Computed minimum direct gaps of crystals that contain tantalum

For 11 crystals that contain tantalum, the minimum direct gaps were obtained from revPBE calculations carried out in GPAW 26.7.0, and the results are compiled below. The crystal structures were not relaxed in these calculations but taken from a prior relaxation with PBE. The mean atomic mass column is determined by the formula of each crystal, not by the calculations.

| crystal | minimum direct gap (eV) | mean atomic mass (u) |
|---|---|---|
| Ba2TaBiSe6 (Fm-3m) | 0.669 | 114 |
| Ba2TaBiS6 (Fm-3m) | 1.184 | 86 |
| LaYTa2S8 (Cm) | 0.660 | 71 |
| YTaPb2O6 (P4/mmm) | 1.764 | 78 |
| Ta2O5 (Pbam) | 2.748 | 63 |
| Na2TaNbO6 (C2) | 3.942 | 42 |
| Li2TaNbO6 (C2) | 3.936 | 38 |
| K2TaNbO6 (P4mm) | 2.412 | 45 |
| Ba2ScTaO6 (P4/mmm) | 1.327 | 60 |
| TaO2F (P4_2/mmc) | 2.523 | 58 |
| TaCd2BiO6 (R-3) | 2.028 | 71 |

The largest minimum direct gap is found for Na2TaNbO6 (3.942 eV), the smallest for LaYTa2S8 (0.660 eV). A broad inverse correlation between mean atomic mass and minimum direct gap is observed, with a higher mean atomic mass mostly going together with a smaller minimum direct gap.

This tendency is not followed by Ba2TaBiS6 and LaYTa2S8. Although the mean atomic mass of Ba2TaBiS6 is higher (86 u against 71 u), its minimum direct gap of 1.184 eV is larger than the 0.660 eV of LaYTa2S8. The 3 crystals that contain niobium show a mean minimum direct gap of 3.430 eV, compared with 1.613 eV for the remaining ones.